This table gives the band gap and effective electron mass for 7 crystals of three elements. The values come from calculations with LDA, done in VASP. Before these calculations, the structures were relaxed with PBE. The mean atomic mass in the table was not calculated. It is taken from the formula.

```
crystal  structure  band gap (eV)  mean atomic mass (u)  electron mass (mₑ)
CsS2O6        R-3m            0.7                    33                0.26
LuY3O6          R3            4.3                    54                0.46
PbAs2S4       Pnma            0.7                    69                0.25
MgWO4     I4_1/amd            4.4                    45                1.74
CsAlH4        Pnma            4.6                    27                1.03
HfZn2O4     spinel            2.4                    53                0.33
Al3InO6         Cm            2.5                    29                0.34
```

In most cases, a larger effective electron mass goes with a larger band gap. Compare MgWO4 with CsAlH4. The effective electron mass is larger for MgWO4 (1.74 mₑ) than for CsAlH4 (1.03 mₑ). Still, the band gap of MgWO4 is smaller, at 4.4 eV against 4.6 eV.

LDA usually gives band gaps that are smaller than measured.